Below are mean nearest-neighbour distance and density for 11 crystals of three elements, as obtained from calculations with AM05 in SIESTA 5.4.2. Mean atomic masses are derived from the formulas, not from the calculations.

| crystal | structure | mean nearest-neighbour distance (Å) | density (g/cm³) | mean atomic mass (u) |
|---|---|---|---|---|
| Li2ZnGe | F-43m | 2.6337 | 4.48 | 38.0 |
| VAlGe | Fdd2 | 2.5604 | 5.84 | 50.2 |
| AlWN2 | P3m1 | 1.8957 | 8.98 | 59.7 |
| Ti2MoN3 | Immm | 2.0904 | 6.81 | 39.0 |
| VGaGe | Fdd2 | 2.5499 | 7.45 | 64.4 |
| NaMgBi | P4/nmm | 3.0902 | 4.89 | 85.4 |
| NaNbO3 | R3c | 2.0069 | 4.51 | 32.8 |
| K2HI | P4/mmm | 3.3794 | 2.21 | 51.5 |
| TaInO4 | P2/c | 1.9667 | 8.15 | 60.0 |
| Mg2TeSe | R3m | 2.6565 | 3.47 | 63.8 |
| ScInN2 | C2/m | 2.2601 | 6.48 | 46.9 |

Where the mean nearest-neighbour distance is larger, the density is usually lower. The tendency does not hold for VGaGe compared with NaNbO3. With mean nearest-neighbour distance values of 2.5499 Å and 2.0069 Å, their densities are 7.45 g/cm³ and 4.51 g/cm³, so the density of VGaGe is higher. Likewise, NaMgBi has a larger mean nearest-neighbour distance than Li2ZnGe (3.0902 Å against 2.6337 Å) and yet a density that is higher (4.89 g/cm³ against 4.48 g/cm³). Of all entries, K2HI shows the largest mean nearest-neighbour distance (3.3794 Å) and AlWN2 the smallest (1.8957 Å).